Calculated values for crystals that contain tin, effective electron mass and band gap

For 7 crystals that contain tin we calculated the effective electron mass and band gap with LAK, using VASP 6.6.1. The results are collected in the table below. Before these calculations, all structures had been relaxed with LDA. Do not count the mean atomic mass among the computed results. It is fixed by the formula.

| crystal | structure | electron mass (mₑ) | mean atomic mass (u) | band gap (eV) |
|---|---|---|---|---|
| Ba2ZrSnO6 | P4/mmm | 0.40 | 58 | 4.83 |
| Si4SnC5 | R3m | 0.41 | 29 | 1.75 |
| KLaSn2O6 | P4/mmm | 0.27 | 51 | 2.97 |
| TaSn2BiO6 | I4/m | 0.39 | 72 | 1.60 |
| SiGeSn6O16 | Pmmm | 0.25 | 45 | 2.43 |
| LiLaSn2O6 | Pmm2 | 0.28 | 48 | 2.87 |
| NaLaSn2O6 | Pmm2 | 0.28 | 50 | 3.02 |

No clear trend links band gap to mean atomic mass in this set of crystals. The largest band gap in the table belongs to Ba2ZrSnO6, and the smallest band gap belongs to TaSn2BiO6.